For 9 point defects in crystals that contain carbon I calculated the defect formation energy and density of states near the Fermi level with PBEsol, running the calculations in VASP. The table lists the results.

| crystal | crystal structure | defect | defect formation energy (eV) | DOS within 0.4 eV of the Fermi level (states/eV per atom) |
|---|---|---|---|---|
| Ta2NbC3 | P-3m1 | Nb vacancy, cell of 23 atoms | 4.747 | 0.28 |
| Hf2Ta3C5 | R-3m | Ta vacancy (site 1 of 2), cell of 29 atoms | 7.353 | 0.27 |
| Si3C | R-3m | Si vacancy (next to 1 C), cell of 31 atoms | −0.607 | 0.21 |
| Si9GeC2 | Pm | Cu interstitial, cell of 25 atoms | 1.480 | 0.15 |
| Zr3TiC4 | Pm-3m | Ti-on-Zr antisite, cell of 32 atoms | 0.277 | 0.17 |
| Ti3SiC2 | P6_3/mmc | C-on-Si antisite, cell of 48 atoms | 3.124 | 0.32 |
| TaNbCN | R3m | C interstitial, cell of 29 atoms | 4.386 | 0.32 |
| Hf3TiNbC5 | R3m | Ti-on-Hf antisite (site 1 of 3), cell of 30 atoms | 0.415 | 0.23 |
| TaWC | P3m1 | Ta-on-W antisite, cell of 27 atoms | −0.841 | 0.34 |

- In this table I see no clear relation between the defect formation energy and the density of states near the Fermi level.
- In this table the Ta vacancy in Hf2Ta3C5 reaches the highest defect formation energy, 7.353 eV, while the Ta-on-W antisite in TaWC has the lowest defect formation energy, −0.841 eV.
- I split the table into the 4 crystals that contain tantalum and the others. The mean defect formation energy is 3.911 eV for the first group and 0.938 eV for the second.

Defect energies in this data set refer to neutral defects, with atoms exchanged with the pure elements.